Here we collect calculated lattice parameter a and density for 11 crystals with the antifluorite structure. The calculations used SevenNet-l3i5 and were run in SevenNet. Keep in mind that the mean atomic mass is taken from the formula and is not an outcome of the calculations.

| crystal | mean atomic mass (u) | a (Å) | density (g/cm³) |
|---|---|---|---|
| Li2S | 15.3 | 5.7231 | 1.6 |
| Be2C | 10.0 | 4.3278 | 2.5 |
| Rb2S | 67.7 | 7.8635 | 2.8 |
| Rb2Se | 83.3 | 8.1247 | 3.1 |
| Rb2Te | 99.5 | 8.6050 | 3.1 |
| Mg2Sn | 55.8 | 6.8132 | 3.5 |
| Cu2O | 47.7 | 5.1961 | 6.8 |
| Ni2P | 49.5 | 5.2570 | 6.8 |
| Cu2Se | 68.7 | 5.8104 | 7.0 |
| Rh2P | 78.9 | 5.5625 | 9.1 |
| In2Pt | 141.6 | 6.4837 | 10.3 |

The lattice parameter a and the mean atomic mass tend to go together in this table: a larger lattice parameter a usually comes with a higher mean atomic mass. Compare Mg2Sn with Rh2P. Although Mg2Sn has the larger lattice parameter a (6.8132 Å versus 5.5625 Å), its mean atomic mass of 55.8 u is lower than the 78.9 u of Rh2P. Rb2Te has the largest lattice parameter a in the table (8.6050 Å), and Be2C the smallest (4.3278 Å).